SIESTA 5.4.2 calculations with AM05 give the densities of states near the Fermi level listed here for 11 crystals that contain silicon. Atomic positions and cells were first relaxed with PBE. Mean atomic masses come from the formulas, not from the calculations.

| crystal | structure | DOS within 0.2 eV of the Fermi level (states/eV per atom) | mean atomic mass (u) |
|---|---|---|---|
| MnSi | P2_13 | 0.75 | 42 |
| NbReSi | P-62m | 0.71 | 102 |
| TiSi | Cmmm | 0.60 | 38 |
| YPt2Si2 | I4/mmm | 0.57 | 107 |
| Ti2SiC | P2_1/m | 0.51 | 34 |
| NbSiC2 | R3m | 0.47 | 36 |
| TiTaSi4 | Amm2 | 0.45 | 57 |
| TiSi | Pnma | 0.31 | 38 |
| NiSi | Pnma | 0.29 | 43 |
| Ni2SiGe | Pmn2_1 | 0.28 | 55 |
| PtSi | Pnma | 0.24 | 112 |

The mean atomic mass does not follow the density of states near the Fermi level in any clear way here. Of all crystals here, MnSi has the highest density of states near the Fermi level and PtSi the lowest.